# Mean nearest-neighbour distance and density of crystals with the Heusler structure: calculated values

For 7 crystals with the Heusler structure, the mean nearest-neighbour distance and density given here were obtained from calculations with PET-OMat-S, performed in UPET.

| crystal | mean nearest-neighbour distance (Å) | density (g/cm³) |
|---|---|---|
| AlOs2W | 2.671 | 16.7 |
| FePd2Pt | 2.692 | 12.8 |
| MnRh2Sn | 2.725 | 10.1 |
| Mg2ZnAg | 2.870 | 5.1 |
| LiMg2Ga | 2.884 | 2.8 |
| LiMg2Tl | 3.025 | 5.1 |
| La2ZnHg | 3.330 | 7.9 |

The density and the mean nearest-neighbour distance vary largely in opposite directions: a higher density usually coincides with a smaller mean nearest-neighbour distance. La2ZnHg and LiMg2Ga do not follow the tendency. The density is 7.9 g/cm³ for La2ZnHg and 2.8 g/cm³ for LiMg2Ga, so higher for La2ZnHg, while the mean nearest-neighbour distance of La2ZnHg (3.330 Å) is larger than that of LiMg2Ga (2.884 Å).